Below are 12 crystals that contain aluminium with their band gaps. The values were calculated with rSCAN, using VASP. The structures used here were relaxed beforehand with PBE. The mean atomic mass column comes from the formula, not from the calculations.

```
crystal               mean atomic mass (u)  band gap (eV)
Al3GaB2N6 (Cm)                        21.4          3.576
Sc4AlN5 (R-3m)                        27.7          0.546
AlGaO3 (Cm)                           28.9          3.678
SrAl2SnO6 (P-3m1)                     35.6          1.447
AlCuS2 (I-42d)                        38.7          2.111
Al5As3P2 (R3m)                        42.2          1.725
Al8Ni2Cu4IrRu (Immm)                  55.0          0.000
AlGaIn2P4 (R3m)                       56.3          1.183
AlGa2SbAs2 (P3m1)                     73.0          0.000
Al2In3BiAs4 (R3m)                     90.7          0.000
AlAgTe2 (R3m)                         97.5          0.000
MnAlPt2 (Heusler)                    118.0          0.000
```

Crystals with a higher mean atomic mass mostly have a smaller band gap, though not without exceptions. AlCuS2 and Sc4AlN5 go against this. The mean atomic mass of AlCuS2 is higher (38.7 u against 27.7 u), but its band gap is larger (2.111 eV against 0.546 eV).